The table lists the defect formation energy, outward shift of the neighbours, maximum shift of a host atom and gap between filled and empty levels of 10 point defects in crystals that contain oxygen, calculated with PBEsol in the unnamed code.

\begin{tabular}{lrrrrrr}
\hline
crystal & crystal structure & defect & defect formation energy (eV) & mean outward shift of neighbours (Å) & max. shift of a host atom (Å) & gap between filled and empty levels (eV) \\
\hline
TiSnPb2O6 & P4mm & Pb vacancy, cell of 39 atoms & 4.41 & 0.2 & 0.5 & 0.308 \\
Na2NiO2 & Immm & Na-on-Ni antisite, cell of 35 atoms & 0.36 & 0.3 & 0.3 & 0.000 \\
SrCaTi2O6 & I-42m & Sr vacancy, cell of 39 atoms & 9.17 & 0.1 & 0.1 & 0.000 \\
NaV3O8 & P2\_1/m & O vacancy (site 6 of 8), cell of 47 atoms & 2.87 & 0.5 & 0.5 & 0.000 \\
TaNbO5 & Pm & Nb-on-Ta antisite, cell of 28 atoms & 0.68 & 0.0 & 0.0 & 1.857 \\
BaY2O4 & spinel & Ba vacancy, cell of 27 atoms & 8.80 & 0.1 & 0.1 & 0.000 \\
KLi4NbO5 & P-1 & O vacancy (site 3 of 5), cell of 43 atoms & 6.40 & 0.1 & 0.1 & 1.095 \\
ScInSi2O7 & C2 & O vacancy (site 3 of 4), cell of 32 atoms & 5.31 & -0.3 & 0.3 & 3.046 \\
YNbO4 & P2/c & Y vacancy, cell of 23 atoms & 14.78 & 0.2 & 0.3 & 0.050 \\
YNbGe2O8 & I-4 & Ge vacancy (site 2 of 2), cell of 23 atoms & 10.68 & 0.2 & 0.3 & 0.000 \\
\hline
\end{tabular}

Across the table, the outward shift of the neighbours largely falls as the gap between filled and empty levels rises. The Pb vacancy in TiSnPb2O6 and the Sr vacancy in SrCaTi2O6 do not follow this: the Pb vacancy in TiSnPb2O6 has the larger gap between filled and empty levels (0.308 eV against 0.000 eV), but its outward shift of the neighbours is larger (0.2 Å against 0.1 Å). The Y vacancy in YNbO4 and the Ba vacancy in BaY2O4 also depart from the trend. The gap between filled and empty levels of the Y vacancy in YNbO4 is larger, 0.050 eV compared with 0.000 eV, but its outward shift of the neighbours of 0.2 Å is larger than the 0.1 Å of the Ba vacancy in BaY2O4. The defects are neutral, and their energies are for atoms exchanged with the pure elements.